Tabulated are calculated elastic constant C12, minimum optical phonon frequency and elastic constant C11 (PET-OMat-S, UPET) for 14 crystals that contain copper.

```
crystal         structure  C12 (GPa)  min. optical phonon at Γ (cm⁻¹)  C11 (GPa)
Cu2PbAsP             P4mm      33.46                             47.4         70
SrCaCu2Sb2          P-3m1      35.65                             45.0        121
Ba2CuS3               P-6      45.82                            -28.0         35
CuAgSnBi             P3m1      50.91                             66.8         76
BaNiCu2               R3m      50.96                             47.4        121
CuAu2Pt3Sn6         P-3m1      79.53                             28.8        107
Cu8Pt              I4/mmm      83.78                            113.2        245
Al2CoCu3             R-3m     104.24                             60.6        105
CuAgPtSn            F-43m     120.99                             91.4        121
Cu2Ru        antifluorite     125.95                            164.7        113
Cu2PdSn             P-6m2     128.05                             82.9         97
Cu5W               P6_322     140.47                             50.9        254
CoCuPt       half-Heusler     141.97                            133.8        148
Al3FeNi3Cu           P4mm     163.31                            116.8        199
```

The minimum optical phonon frequency ranges from -28.0 cm⁻¹ for Ba2CuS3 to 164.7 cm⁻¹ for Cu2Ru. A higher elastic constant C12 tends to go with a higher minimum optical phonon frequency. The trend does not hold for Cu5W and Cu8Pt: with a higher elastic constant C12 (140.47 GPa against 83.78 GPa), Cu5W has a lower minimum optical phonon frequency (50.9 cm⁻¹ against 113.2 cm⁻¹). Cu2Ru and Cu2PdSn match closely in elastic constant C12, at 125.95 GPa and 128.05 GPa, yet their minimum optical phonon frequencies are 164.7 cm⁻¹ and 82.9 cm⁻¹. Where the phonon table shows a negative frequency, the mode is imaginary and the structure is unstable in this form.